# Formation energy, mean nearest-neighbour distance and density for a set of crystals that contain silicon

Listed here are 7 crystals that contain silicon together with their formation energy, mean nearest-neighbour distance and density, each calculated with PBEsol in GPAW.

```
crystal,formation energy (eV/atom),mean nearest-neighbour distance (Å),density (g/cm³)
Cs2SiAs2 (Ibam),-0.49,2.858,4.2
TaWSi3Ge (P4mm),-0.38,2.643,10.1
Mo2SiGe3 (Amm2),-0.33,2.639,8.4
TaNbW6Si6Ge2 (Fmm2),0.01,2.608,11.7
Hf4Si4TeS3 (I4mm),-1.09,2.600,8.1
Pt4Si3Ge (Pmc2_1),-0.66,2.437,12.7
CoSi (zinc blende),0.41,2.183,4.5
```

The mean nearest-neighbour distance and the formation energy do not appear to be related in any clear way here. For TaNbW6Si6Ge2 and Hf4Si4TeS3 the mean nearest-neighbour distance is 2.608 Å and 2.600 Å, nearly equal, whereas the formation energy is clearly different, 0.01 eV/atom and −1.09 eV/atom. The highest formation energy in the table belongs to CoSi, at 0.41 eV/atom. The lowest belongs to Hf4Si4TeS3, at −1.09 eV/atom.